For 8 crystals of space group Fm-3m that contain oxygen, the density and lattice parameter a were calculated in UPET 0.3.1 at the PET-OMat-S level and are listed below. The column for mean atomic mass follows from each formula and is not an output of the calculations.

| crystal | density (g/cm³) | a (Å) | mean atomic mass (u) |
|---|---|---|---|
| Ca2ZrFeO6 | 4.27 | 7.951 | 32.3 |
| Sr2ZrFeO6 | 5.29 | 8.068 | 41.8 |
| LaScAl2O6 | 5.32 | 7.469 | 33.4 |
| LaAl2FeO6 | 5.43 | 7.499 | 34.5 |
| Sr2FeSeO6 | 5.54 | 7.868 | 40.6 |
| Sr2NiMoO6 | 5.62 | 7.954 | 42.6 |
| Ba2ZrFeO6 | 6.10 | 8.263 | 51.8 |
| NiMoPb2O6 | 8.61 | 8.005 | 66.5 |

Of all entries, Ba2ZrFeO6 has the largest lattice parameter a at 8.263 Å, while LaScAl2O6 has the smallest at 7.469 Å. Lattice parameter a and mean atomic mass tend to rise together here, with some exceptions. Compare Ca2ZrFeO6 with LaAl2FeO6. The lattice parameter a of Ca2ZrFeO6 is larger (7.951 Å against 7.499 Å), yet its mean atomic mass (32.3 u) is lower than that of LaAl2FeO6 (34.5 u). Mean lattice parameter a: 8.094 Å for the 3 crystals that contain zirconium, 7.759 Å for all others.